# Computed distance to the site's neighbours, change in volume per atom and substitution energy across sulfur-doped crystals that contain tellurium

The table below lists distance to the site's neighbours, change in volume per atom and substitution energy for 10 sulfur-doped crystals that contain tellurium, all calculated at the PET-OMat-S level with UPET.

```
crystal     crystal structure                     defect  mean distance to neighbours (Å)  change in volume (%)  substitution energy (eV)
MgCdTe2                 P-4m2  S-doped, cell of 32 atoms                            2.575                 -2.27                      -0.5
PbTe                rock salt  S-doped, cell of 32 atoms                            3.188                 -0.55                      -0.1
Sr5TeSe4                 I4/m  S-doped, cell of 40 atoms                            3.120                 -0.52                      -0.1
GeSb2Te4                  R3m  S-doped, cell of 28 atoms                            2.696                 -0.81                       0.0
InTe                rock salt  S-doped, cell of 32 atoms                            2.978                 -1.60                       0.0
ZnCd2Te2Se               P3m1  S-doped, cell of 24 atoms                            2.619                 -1.10                       0.0
Hg3Te2Se                I-4m2  S-doped, cell of 30 atoms                            2.657                 -0.83                       0.2
Pt3Te4                   R-3m  S-doped, cell of 28 atoms                            2.507                 -1.12                       0.4
PdTe2               CdI2 type  S-doped, cell of 54 atoms                            2.513                 -0.69                       0.5
Sc3Te3N                 P-62m  S-doped, cell of 28 atoms                            2.396                  1.82                       0.6
```

The largest distance to the site's neighbours in the table belongs to S-doped PbTe, at 3.188 Å, and the smallest to S-doped Sc3Te3N, at 2.396 Å. In general, the distance to the site's neighbours is smaller where the substitution energy is higher, with some exceptions. The trend does not hold for S-doped InTe and S-doped MgCdTe2. Although S-doped InTe has the higher substitution energy (0.0 eV against -0.5 eV), its distance to the site's neighbours is larger: 2.978 Å against 2.575 Å. The defects are neutral, and their energies are for atoms exchanged with the pure elements.